Computed maximum zone-centre phonon frequency without LO shift and lattice parameter a of selected crystals with the rutile structure

Listed here are 16 crystals with the rutile structure together with their maximum zone-centre phonon frequency without LO shift and lattice parameter a, each obtained from a PBEsol calculation in Quantum ESPRESSO 7.5.

```
crystal	max. phonon at Γ, no LO shift (cm⁻¹)	a (Å)
BeH2	1751	3.8037
MgC2	1948	3.9214
BeF2	721	4.2079
OsO2	734	4.4596
IrO2	752	4.4789
SnO2	734	4.7753
PdF2	389	4.8247
WO2	741	4.9631
Na2O	347	5.2324
SiS2	520	5.5511
SiSe2	385	5.8746
MgCl2	315	5.9142
K2O	274	6.0126
Rb2O	255	6.4143
CaBr2	208	6.7348
PbBr2	150	7.0457
```

PbBr2 shows the largest lattice parameter a in the table (7.0457 Å), while the smallest belongs to BeH2 (3.8037 Å). As a rule, though with some exceptions, the crystals with the higher maximum zone-centre phonon frequencies without LO shift have the smaller lattice parameters a. Not every pair follows the pattern. For WO2 and BeF2, the maximum zone-centre phonon frequencies without LO shift are 741 cm⁻¹ and 721 cm⁻¹, so WO2 has the higher maximum zone-centre phonon frequency without LO shift, yet the lattice parameters a are 4.9631 Å and 4.2079 Å, and the lattice parameter a of WO2 is the larger one.